The following table presents the density and formation energy of 15 crystals of four elements, as calculated with PBE+D3(BJ) using CP2K 2026.2.

| crystal | density (g/cm³) | formation energy (eV/atom) |
|---|---|---|
| Si3GeSnC3 (P3m1) | 4.610 | 0.3375 |
| GeSnCO (R3m) | 6.045 | 0.0511 |
| GaIn2AsN2 (P3m1) | 6.155 | 0.0276 |
| GaIn2AsN2 (Imm2) | 6.228 | -0.0827 |
| GaTlGe2Te2 (R3m) | 6.227 | -0.0836 |
| SbAsTe2Se (R3m) | 6.377 | -0.1228 |
| In6SbAsP4 (C2) | 5.043 | -0.1531 |
| Ga2In3As4P (R3m) | 5.210 | -0.2185 |
| AlGa3P2N2 (P3m1) | 4.382 | -0.3777 |
| Cd4Te2SeS (Pm) | 5.486 | -0.4648 |
| Sr2Ag2PbAs (P-6m2) | 6.769 | -0.5003 |
| Zn5TeSe2S2 (I-4m2) | 4.986 | -0.7059 |
| Zn6SeSO4 (P-3m1) | 6.371 | -0.9103 |
| NaLaBiI (P4/mmm) | 5.936 | -1.1917 |
| CsRbSn2I6 (P4/mmm) | 4.181 | -1.2129 |

Of all the entries, Si3GeSnC3 shows the highest formation energy (0.3375 eV/atom), while CsRbSn2I6 shows the lowest formation energy (-1.2129 eV/atom). The values given here reveal no systematic dependence of the density on the formation energy. With formation energies of -1.1917 eV/atom and -1.2129 eV/atom, NaLaBiI and CsRbSn2I6 are nearly alike in this respect. Their densities, however, are 5.936 g/cm³ and 4.181 g/cm³ respectively. On average, the formation energy is 0.1017 eV/atom for the 3 crystals that contain germanium and -0.4928 eV/atom for the others.